### Computed volume per atom, band gap and density for crystals of space group R-3

The table lists the volume per atom, band gap and density of 19 crystals of space group R-3, calculated with PBEsol in VASP. No calculation was needed for the mean atomic mass, which followed from the formula.

```
crystal     volume per atom (Å³)  band gap (eV)  mean atomic mass (u)  density (g/cm³)
Ni5AuSn6                   17.62            0.0                   100             9.45
La3Rh2                     25.23            0.0                   125             8.19
TiSn3O8                    10.74            2.0                    44             6.86
CoNiO3                      8.58            0.0                    33             6.41
Zr3SnO8                    11.49            3.3                    43             6.27
Li2NbBiSe6                 22.23            0.0                    79             5.90
Sc3BiO6                    12.53            3.0                    44             5.83
Na2TaNbO6                  11.85            2.3                    42             5.83
InCu3S3                    17.05            0.0                    57             5.59
VCuO3                       9.74            0.6                    32             5.54
TlAsF6                     15.34            4.4                    49             5.32
MgSnSe3                    24.32            0.1                    76             5.19
TaAl10Cu                   15.72            0.0                    43             4.53
Na2MoSiO6                   9.90            1.6                    27             4.46
MgMnO3                      9.58            1.8                    25             4.41
Al10CoMo                   14.82            0.0                    35             3.97
TiMnB2O6                    9.33            0.9                    22             3.92
Mg3FeS8                    16.81            0.2                    32             3.17
Li8CrO6                     7.96            0.0                    14             2.83
```

The volume per atom was largest for La3Rh2, with 25.23 Å³, and smallest for Li8CrO6, with 7.96 Å³. The mean atomic mass mostly rose with the volume per atom across the table.

Mg3FeS8 (volume per atom 16.81 Å³, mean atomic mass 32 u) and TiSn3O8 (volume per atom 10.74 Å³, mean atomic mass 44 u) did not fit: the crystal with the larger volume per atom had the lower mean atomic mass. For the 10 entries that contain oxygen, the mean volume per atom came to 10.17 Å³. For the others it came to 18.79 Å³.